### Calculated outward shift of the neighbours and maximum shift of a host atom of point defects in crystals that contain yttrium

For this exercise we computed the outward shift of the neighbours and maximum shift of a host atom of 9 point defects in crystals that contain yttrium with MACE-MPA-0, using MACE 0.3.16, and collected the results in the following table.

```
crystal,crystal structure,defect,mean outward shift of neighbours (Å),max. shift of a host atom (Å)
YCo3B2,P6/mmm,"Co-on-B antisite, cell of 36 atoms",0.196,0.28
YSc2N3,P2/m,"Y vacancy, cell of 23 atoms",0.110,0.17
Y2ScInN4,R3m,"Y vacancy (site 1 of 2), cell of 31 atoms",0.134,0.16
Y2GaInN4,P-42m,"In-on-Ga antisite, cell of 32 atoms",0.186,0.19
YNi2Si2,I4/mmm,"Y vacancy, cell of 24 atoms",-0.006,0.02
YN,rock salt,"N vacancy, cell of 31 atoms",0.107,0.11
YNiO3,Pnma,"O vacancy (4-fold site), cell of 39 atoms",0.079,0.15
YIn2N3,P-3m1,"Y vacancy, cell of 23 atoms",0.119,0.13
YScInN3,Imm2,"Sc-on-Y antisite, cell of 30 atoms",-0.079,0.08
```

Of all the crystals here, the Co-on-B antisite in YCo3B2 has the largest maximum shift of a host atom (0.28 Å), while the Y vacancy in YNi2Si2 has the smallest (0.02 Å). On the whole, the outward shift of the neighbours rises along with the maximum shift of a host atom: where the maximum shift of a host atom is larger, the outward shift of the neighbours is usually larger too. Contrary to this tendency, the Y vacancy in YSc2N3 has a larger maximum shift of a host atom than the Y vacancy in Y2ScInN4 (0.17 Å against 0.16 Å), while its outward shift of the neighbours is smaller (0.110 Å against 0.134 Å).